Calculated minimum direct gaps of crystals of three elements

This entry covers 12 crystals of three elements. Their minimum direct gaps were calculated with r2SCAN, using VASP. All calculations start from structures that had been relaxed with PBEsol. The mean atomic mass is not a calculated result. It follows from the formula.

| crystal | structure | mean atomic mass (u) | minimum direct gap (eV) |
|---|---|---|---|
| ScAlO3 | R3c | 24.0 | 5.5 |
| SrZrO3 | I4/mcm | 45.4 | 4.3 |
| LaAuO2 | P6_3/mmc | 92.0 | 2.9 |
| LaH2F | P6/mmm | 40.0 | 2.8 |
| Hf2SN2 | Immm | 83.4 | 2.5 |
| CsPbCl3 | cubic perovskite | 89.3 | 2.3 |
| AuAsF4 | Cmmm | 58.0 | 1.3 |
| NaZnAs | P4/nmm | 54.4 | 1.0 |
| Pt4SbAs7 | R3 | 118.9 | 0.9 |
| TlBiS2 | P6_3/mmc | 119.4 | 0.7 |
| Pb5TeSe4 | R-3m | 147.9 | 0.6 |
| Cd3HgSe4 | Pm | 106.7 | 0.6 |

The mean minimum direct gap is 4.2 eV for the 3 crystals that contain oxygen. It is 1.4 eV for the remaining ones. Crystals with a larger minimum direct gap mostly have a lower mean atomic mass. The tendency has exceptions. Compare LaAuO2 with NaZnAs. The minimum direct gap of LaAuO2 is larger, at 2.9 eV versus 1.0 eV. Its mean atomic mass, at 92.0 u versus 54.4 u, is higher all the same.